For 7 point defects in crystals that contain antimony, the maximum atomic spin moment and maximum gap near the Fermi level were computed with PBE, using GPAW. The results are given in the table. The crystal structures had been relaxed with PBEsol before these calculations.

| crystal | crystal structure | defect | max. spin moment of an atom (μB) | max. gap near the Fermi level (eV) |
|---|---|---|---|---|
| TaV2SbO10 | P4 | V vacancy, cell of 27 atoms | 0.79 | 0.87 |
| LiZn3SbO6 | R-3c | Pt-doped, cell of 44 atoms | 0.71 | 1.08 |
| GaAlSb2 | R3m | Ti-doped, cell of 28 atoms | 0.69 | 0.47 |
| K2ZrSb2S6 | P-3 | S-on-Sb antisite, cell of 33 atoms | 0.17 | 0.68 |
| Al4SbAs3 | P3m1 | Al vacancy (site 1 of 4), cell of 31 atoms | 0.16 | 0.75 |
| BSb | – | Ge-doped, sheet, cell of 32 atoms | 0.06 | 0.46 |
| Sb4AsTe4Br | – | Te vacancy (site 2 of 4), sheet, cell of 19 atoms | 0.00 | 0.22 |

The maximum gap near the Fermi level and the maximum atomic spin moment tend to go together in this table: a larger maximum gap near the Fermi level usually comes with a larger maximum atomic spin moment. The trend does not hold for the Al vacancy in Al4SbAs3 and Ti-doped GaAlSb2. The maximum gap near the Fermi level is 0.75 eV for the Al vacancy in Al4SbAs3 and 0.47 eV for Ti-doped GaAlSb2, while the maximum atomic spin moment is 0.16 μB and 0.69 μB respectively, so the maximum atomic spin moment of the Al vacancy in Al4SbAs3 is smaller.